Here we have 11 crystals that contain lithium, and the table gives their effective electron mass and band gap as we calculate them with LDA in SIESTA 5.4.2. We don't relax the structures in these runs. That step uses PBE, a different method, and happens first. We work out the mean atomic mass from the formula, so it isn't a result of the calculations. Keep in mind that LDA usually underestimates band gaps compared with measurements. These calculations do not tell us whether all of these crystals can be made, and some of them exist only on paper.

```
crystal,structure,electron mass (mₑ),band gap (eV),mean atomic mass (u)
CsLiS2,P3m1,0.5,0.794,51.0
LiAgPdO2,Imm2,0.7,0.607,50.6
NaLiTa2O6,R3,0.9,3.142,48.8
RbLiS2,P3m1,0.4,0.929,39.1
LiYZr2O6,Amm2,0.5,3.344,37.4
CsLi3S2,P-3m1,0.4,2.474,36.3
NaLiSe,half-Heusler,0.2,2.387,36.3
LiZnN,P-43m,0.1,0.795,28.8
Li6TaNbO16,C2,0.9,2.020,23.8
Na7LiB4O10,P1,0.5,3.477,16.9
Na2Li2B2O5,P1,0.6,3.875,14.7
```

If we plot band gap against effective electron mass for these crystals, we get no clear pattern. Averaging the effective electron mass over the 6 crystals that contain oxygen gives 0.7 mₑ. Over the remaining crystals it gives 0.3 mₑ.